The longitudinal speed of sound and entropy at 298 K of 8 crystals of three elements were obtained from PET-OMAD-S calculations performed with UPET 0.3.1 and are collected in the table.

<table>
<tr><th>crystal</th><th>structure</th><th>longitudinal speed of sound (km/s)</th><th>entropy at 298 K (J/(K·mol of atoms))</th></tr>
<tr><td>ZnBeS2</td><td>R3m</td><td>6.42</td><td>22.1</td></tr>
<tr><td>LiInTe2</td><td>I-42d</td><td>2.97</td><td>40.8</td></tr>
<tr><td>BaZrO3</td><td>I4/mcm</td><td>6.27</td><td>25.9</td></tr>
<tr><td>Y3MgTl2</td><td>P-3m1</td><td>3.47</td><td>43.9</td></tr>
<tr><td>La4PSe3</td><td>Pm-3m</td><td>4.07</td><td>40.1</td></tr>
<tr><td>LuPd2Si2</td><td>I4/mmm</td><td>4.59</td><td>33.7</td></tr>
<tr><td>TaV2B6</td><td>R-3m</td><td>8.37</td><td>12.7</td></tr>
<tr><td>LiInSi</td><td>half-Heusler</td><td>4.78</td><td>29.6</td></tr>
</table>

Where the longitudinal speed of sound is higher, the entropy at 298 K is mostly lower. Y3MgTl2 goes against this: its longitudinal speed of sound is higher than that of LiInTe2 (3.47 km/s against 2.97 km/s), yet its entropy at 298 K is higher (43.9 J/(K·mol of atoms) against 40.8 J/(K·mol of atoms)). The extremes of the longitudinal speed of sound are given by TaV2B6 with 8.37 km/s at the upper end and by LiInTe2 with 2.97 km/s at the lower end.